Each row of the table below is one of 10 point defects in crystals that contain ruthenium. The columns give the change in volume per atom, maximum atomic spin moment and distance to the site's neighbours, which we calculated with r2SCAN in the unnamed code.

```
crystal	crystal structure	defect	change in volume (%)	max. spin moment of an atom (μB)	mean distance to neighbours (Å)
Sr2RuSnO6	I4/m	Al-doped, cell of 40 atoms	-2.9	1.3	1.96
Ba2LaRuO6	P-1	Se-doped, cell of 40 atoms	3.6	1.8	2.40
AlRu	CsCl type	Mn-doped, cell of 32 atoms	-0.1	3.1	2.57
Ru	hcp	Gd-doped, cell of 36 atoms	2.2	7.0	2.78
RuSi	P2_13	Co-doped, cell of 32 atoms	-0.9	1.2	2.65
SrRuTeO6	P312	F-doped, cell of 27 atoms	1.0	1.1	2.18
Ba2TiRuO6	Fm-3m	Ta-doped, cell of 40 atoms	1.1	1.0	1.98
RuS2	Pnnm	Mn-doped, cell of 24 atoms	-0.8	1.2	2.31
SrRuP2O8	C2/m	12.5% N	0.9	0.5	1.67
Al2Ru	Fddd	25% Mn	0.0	2.1	2.64
```

As a rule, a larger distance to the site's neighbours went along with a larger maximum atomic spin moment in this table. The rule was a tendency, and it had exceptions. The trend breaks for Co-doped RuSi and Se-doped Ba2LaRuO6. Although the distance to the site's neighbours of Co-doped RuSi is larger (2.65 Å, compared with 2.40 Å for Se-doped Ba2LaRuO6), the maximum atomic spin moment of Co-doped RuSi is smaller (1.2 μB, compared with 1.8 μB).

F-doped SrRuTeO6 was also an exception: its distance to the site's neighbours was larger than that of Al-doped Sr2RuSnO6 (2.18 Å against 1.96 Å), yet its maximum atomic spin moment was smaller (1.1 μB against 1.3 μB). Looking down the distance to the site's neighbours column, we found the largest value for Gd-doped Ru (2.78 Å) and the smallest for SrRuP2O8 with 12.5% N (1.67 Å). It was also useful to average by group. For the 5 crystals that contain oxygen, the mean distance to the site's neighbours came to 2.04 Å, compared with 2.59 Å for the remaining crystals.